Calculated values of the ionisation energy and electron affinity for 12 films with (11-20) faces are collected in the table. The calculations used WC in SIESTA. The crystal structures were relaxed beforehand with r2SCAN, a different method from the one used for these values.

```
crystal            crystal structure             film  ionisation energy (eV)  electron affinity (eV)
In5Sb2AsP2(11-20)                R3m            4.4 Å                    5.07                    3.51
Al2GaSb3(11-20)                 P3m1            6.5 Å                    4.75                    4.67
K4HgP2(11-20)                   R-3m            8.4 Å                    2.07                    1.65
Ge3Sn(11-20)                    P3m1  4.2 Å, H-capped                    5.29                    2.61
LiTaO3(11-20)                    R3c            5.2 Å                    6.17                    2.27
BaS(11-20)                 NiAs type           10.9 Å                    3.58                    1.94
MgZn4Te5(11-20)                  R3m            8.7 Å                    5.38                    3.25
SiC2(11-20)                     P3m1            8.8 Å                    4.89                    4.86
In2AsP(11-20)                    R3m            4.2 Å                    5.20                    3.43
SrCuAs(11-20)               P6_3/mmc            6.3 Å                    3.39                    3.21
AlGa2As3(11-20)                 P3m1            6.0 Å                    5.11                    4.79
ZnIn4P4S(11-20)                  R3m            6.2 Å                    5.25                    4.52
```

The ionisation energy ranges from 2.07 eV for K4HgP2(11-20) to 6.17 eV for LiTaO3(11-20). Sorting by electron affinity does not bring the ionisation energy into any recognisable order for this set. Similar electron affinity does not mean similar ionisation energy. For MgZn4Te5(11-20) and SrCuAs(11-20) the electron affinity is 3.25 eV and 3.21 eV, the ionisation energy 5.38 eV and 3.39 eV.